### Calculated degree of spin polarisation near the Fermi level and formation energy of crystals of three elements

The following table contains calculated degree of spin polarisation near the Fermi level and formation energy for 10 crystals of three elements. The calculations were done with PBEsol in the unnamed plane-wave code.

| crystal | structure | degree of spin polarisation (%) | formation energy (eV/atom) |
|---|---|---|---|
| FeCoNi6 | P4/mmm | 75 | -0.026 |
| TmInFe2 | Heusler | 75 | 0.151 |
| Co3Ni4Pd | P2/m | 73 | 0.028 |
| Co3Ni3Ir | R3m | 49 | 0.072 |
| VMnAg5 | Cm | 49 | 0.296 |
| CoNiGe2 | P4/mmm | 35 | -0.104 |
| Fe2Ni2Ru | R-3m | 23 | 0.103 |
| NiCuAg | P3m1 | 19 | 0.177 |
| Co3Cu3Sb2 | P4mm | 12 | 0.099 |
| In2CoNi | P4/mmm | 3 | -0.013 |

Of the crystals in the table, VMnAg5 has the highest formation energy (0.296 eV/atom) and CoNiGe2 the lowest (-0.104 eV/atom). I could not identify a clear trend linking the formation energies to the degrees of spin polarisation near the Fermi level in this set. The 6 crystals that contain cobalt have a mean formation energy of 0.009 eV/atom, compared with 0.182 eV/atom for the others.